# Values of degree of spin polarisation near the Fermi level, density of states near the Fermi level and net spin moment per atom in crystals of the NiAs type

For 6 crystals of the NiAs type I have put together the degree of spin polarisation near the Fermi level, density of states near the Fermi level and net spin moment per atom below. None of these numbers are measured. They come from r2SCAN calculations run in GPAW.

```
crystal  degree of spin polarisation (%)  DOS within 0.2 eV of the Fermi level (states/eV per atom)  net moment per atom (μB)
CrTe                                 100                                                      0.382                       2.0
CoNi                                  72                                                      0.962                       1.2
CoCu                                  46                                                      0.511                       0.9
MnBi                                  20                                                      0.357                       2.0
CoRu                                   8                                                      1.158                       1.1
MnSb                                   5                                                      0.403                       1.9
```

- The density of states near the Fermi level is highest for CoRu (1.158 states/eV per atom) and lowest for MnBi (0.357 states/eV per atom).
- There is a tendency for a higher density of states near the Fermi level to go with a smaller net spin moment per atom. It is a tendency, not a strict rule.
- The tendency does not hold for CoNi and CoCu. Although CoNi has a higher density of states near the Fermi level (0.962 states/eV per atom against 0.511 states/eV per atom), its net spin moment per atom (1.2 μB) is larger than that of CoCu (0.9 μB).
- If you separate out the 3 crystals that contain cobalt, their mean density of states near the Fermi level is 0.877 states/eV per atom, compared with 0.381 states/eV per atom for the rest.